The bulk modulus and electronic permittivity shown for the following 6 crystals of space group P3m1 were obtained by calculation, with r2SCAN+D3(BJ) as the method and the unnamed code as the code.

```
crystal  bulk modulus (GPa)  electronic relative permittivity
PtSnS4                42.95                              9.08
YScGaN3              201.72                              8.47
YScInN3              191.07                              8.18
YScAlN3              209.81                              8.08
SnSeS                 33.72                              7.88
Al3AsP2               87.74                              7.58
```

The highest electronic permittivity in the table belongs to PtSnS4, at 9.08, and the lowest to Al3AsP2, at 7.58. In this table, the electronic permittivity and the bulk modulus show no clear relation to each other. The electronic permittivity changes direction along the group series YScAlN3 8.08, YScGaN3 8.47, YScInN3 8.18.